## Mean nearest-neighbour distance, formation energy, density and band gap of crystals that contain nitrogen

Each row is one of 9 crystals that contain nitrogen. The columns give mean nearest-neighbour distance, formation energy, density and band gap. Every value was calculated with rev-vdW-DF2, using VASP 6.6.1.

```json
[
  {"crystal": "AlBN2", "structure": "R32", "mean nearest-neighbour distance (Å)": 1.56, "formation energy (eV/atom)": -1.016, "density (g/cm³)": 2.5, "band gap (eV)": 1.68},
  {"crystal": "ScAlBN3", "structure": "P3m1", "mean nearest-neighbour distance (Å)": 1.81, "formation energy (eV/atom)": -0.938, "density (g/cm³)": 3.6, "band gap (eV)": 0.93},
  {"crystal": "GaBN2", "structure": "Pmma", "mean nearest-neighbour distance (Å)": 1.55, "formation energy (eV/atom)": -0.505, "density (g/cm³)": 3.8, "band gap (eV)": 2.24},
  {"crystal": "In2B2PN3", "structure": "P-6m2", "mean nearest-neighbour distance (Å)": 2.12, "formation energy (eV/atom)": 1.815, "density (g/cm³)": 4.2, "band gap (eV)": 0.00},
  {"crystal": "B2SbN", "structure": "Imm2", "mean nearest-neighbour distance (Å)": 1.64, "formation energy (eV/atom)": 0.587, "density (g/cm³)": 4.4, "band gap (eV)": 0.00},
  {"crystal": "GaB5Sb3N3", "structure": "P-6m2", "mean nearest-neighbour distance (Å)": 1.99, "formation energy (eV/atom)": 1.196, "density (g/cm³)": 4.7, "band gap (eV)": 0.00},
  {"crystal": "Ge2NF", "structure": "Pmn2_1", "mean nearest-neighbour distance (Å)": 2.06, "formation energy (eV/atom)": -0.708, "density (g/cm³)": 5.0, "band gap (eV)": 0.68},
  {"crystal": "InAlN2", "structure": "P3m1", "mean nearest-neighbour distance (Å)": 2.00, "formation energy (eV/atom)": -0.493, "density (g/cm³)": 5.8, "band gap (eV)": 0.61},
  {"crystal": "FePb2N2", "structure": "I4/mmm", "mean nearest-neighbour distance (Å)": 2.09, "formation energy (eV/atom)": 0.598, "density (g/cm³)": 8.8, "band gap (eV)": 0.00}
]
```

Sorting by band gap roughly reverses the order by formation energy. The crystals with a larger band gap mostly show a lower formation energy. The trend fails for GaBN2 and ScAlBN3. By band gap, GaBN2 is ahead: 2.24 eV against 0.93 eV. By formation energy, the result is higher for GaBN2: −0.505 eV/atom against −0.938 eV/atom.